## Calculated band gaps for crystals that contain selenium

Here you will find calculated values of the band gaps for 14 crystals that contain selenium. The calculations were done with PBE in CP2K. The geometries were not relaxed with the method used for the values here, but with PBEsol. The mean atomic mass depends only on the formula and is listed for reference, not as a calculated result.

```
crystal,mean atomic mass (u),band gap (eV)
HfSe2 (P2_1/c),112,0.477
Cd2TeSe (P-4m2),108,0.515
CrWMoTeSe12 (P4),88,0.000
NbAg3Se4 (Imm2),92,0.000
Pb4TeSeS2 (Pm),137,0.316
VSe (NiAs type),65,0.000
Zn5SeS4 (R3m),53,1.631
Zn2SeS (Cm),60,1.681
MgHfIn2Se4 (P-3m1),94,0.000
ZnCdSe2 (R3m),84,0.706
FeSe2 (Pnnm),71,0.449
ZnGeSe3 (R3c),75,0.000
SrHfSe3 (P4mm),101,0.328
KTiSeO (Pmm2),45,0.000
```

Comparing the mean atomic mass with the band gap across the table, no clear pattern appears.